# Results for films with (110) faces: work function and density of states near the Fermi level

We look at 18 films with (110) faces in this table. The work function and density of states near the Fermi level were calculated with PBE, using SIESTA. The structures used here come from an earlier relaxation with PBEsol.

| crystal | crystal structure | film | work function (eV) | DOS within 0.2 eV of the Fermi level (states/eV per atom) |
|---|---|---|---|---|
| WSi2(110) | I4/mmm | 9.1 Å | 4.23 | 0.462 |
| Ti2ZnPd(110) | – | 9 Å, Pd at the surface | 3.67 | 0.909 |
| ZrTiSi4(110) | F222 | 6.4 Å | 3.73 | 0.534 |
| AlCoCu(110) | half-Heusler | 3.9 Å | 4.12 | 0.970 |
| Ta2V3CN4(110) | I4/mmm | 6.3 Å | 3.07 | 0.647 |
| ZnCoRuGe(110) | F-43m | 4.1 Å | 4.39 | 1.730 |
| AlNi(110) | CsCl type | 12.2 Å | 4.58 | 0.449 |
| ZrRu(110) | CsCl type | 11.4 Å | 3.74 | 0.664 |
| NiSi2(110) | fluorite | 11.5 Å | 4.51 | 0.252 |
| Ti2Al3Co(110) | P4mm | 4.1 Å | 3.70 | 1.155 |
| Al5Ni4Pt(110) | P4/mmm | 8.2 Å | 4.59 | 0.465 |
| Hf2Au(110) | I4/mmm | 11.3 Å | 3.38 | 1.048 |
| TaCo2Mo(110) | Pmmm | 8.6 Å | 4.39 | 1.231 |
| Ta2NbRu3(110) | P4/mmm | 8.6 Å | 4.18 | 0.624 |
| HfTaC2(110) | P4/mmm | 9.0 Å | 3.25 | 0.216 |
| Ti(110) | fcc | 22.9 Å | 2.64 | 1.597 |
| LaAu(110) | CsCl type | 15.8 Å | 2.10 | 0.941 |
| AlCoAg(110) | I4mm | 6.1 Å | 4.43 | 0.947 |

The highest density of states near the Fermi level belongs to ZnCoRuGe(110) (1.730 states/eV per atom). The lowest density of states near the Fermi level belongs to HfTaC2(110) (0.216 states/eV per atom). The density of states near the Fermi level and the work function do not follow each other in any clear way in this set. The 5 crystals that contain cobalt have a mean density of states near the Fermi level of 1.207 states/eV per atom. For the others the mean is 0.678 states/eV per atom. LaAu(110) and AlCoAg(110) have nearly the same density of states near the Fermi level, 0.941 states/eV per atom and 0.947 states/eV per atom. Their work function differs clearly: 2.10 eV against 4.43 eV.